For this exercise we computed the mean nearest-neighbour distance and formation energy of 12 crystals of four elements with WC, using SIESTA 5.4.2, and collected the results in the following table. Unlike the other columns, the mean atomic mass was not calculated but simply follows from the formula of each crystal.

| crystal | structure | mean nearest-neighbour distance (Å) | mean atomic mass (u) | formation energy (eV/atom) |
|---|---|---|---|---|
| Sr2HfNbO6 | I4/m | 2.147 | 54 | −3.37 |
| GaInAsN | R3m | 2.148 | 68 | −0.18 |
| ZrHfPd2Si4 | Pm | 2.511 | 74 | −0.56 |
| CaGaCuP2 | I-4m2 | 2.575 | 47 | −0.53 |
| ZrTi2NbSi4 | Pmmm | 2.601 | 49 | −0.54 |
| LiZn4Bi2P | P4/mmm | 2.606 | 90 | 0.16 |
| Cu2HgGeTe4 | I-42m | 2.611 | 114 | −0.01 |
| RbLaSn2S6 | P4/mmm | 2.716 | 65 | −0.98 |
| In6Sb4AsP | P3m1 | 2.721 | 107 | −0.09 |
| Mg4In8SbAs3 | Cm | 2.787 | 85 | −0.13 |
| Mg2In4SbAs | Cc | 2.850 | 88 | −0.11 |
| NaLiAu2Se2 | P4mm | 2.852 | 97 | −0.49 |

On the whole, the formation energy rises along with the mean atomic mass: where the mean atomic mass is higher, the formation energy is usually higher too. You can see an exception in RbLaSn2S6 and CaGaCuP2: RbLaSn2S6 has the higher mean atomic mass of the two, 65 u compared with 47 u, and still its formation energy (−0.98 eV/atom) is lower than that of CaGaCuP2 (−0.53 eV/atom). As for the formation energy, the two ends of the range are marked by LiZn4Bi2P with 0.16 eV/atom and by Sr2HfNbO6 with −3.37 eV/atom.